### Crystals of space group Fm-3m: band gap and effective electron mass

This brief covers 9 crystals of space group Fm-3m. The band gap and effective electron mass in the table come from my r2SCAN+rVV10 calculations in VASP 6.6.1. Before these calculations, all structures were relaxed with PBE.

```
crystal    band gap (eV)  electron mass (mₑ)
ScPb2SbO6            3.2                 0.3
TiSnPb2O6            3.0                 0.3
Ba2ZrPbO6            2.4                 0.4
K2SnBr6              1.6                 0.4
K2SeBr6              1.9                 0.4
K3LuI6               3.7                 0.4
K2TeBr6              2.2                 0.4
ScPb2BiO6            2.3                 0.5
Cs2SrPbF6            5.3                 0.9
```

I find the largest band gap for Cs2SrPbF6 (5.3 eV) and the smallest for K2SnBr6 (1.6 eV). The band gap does not follow the effective electron mass in any clear way here.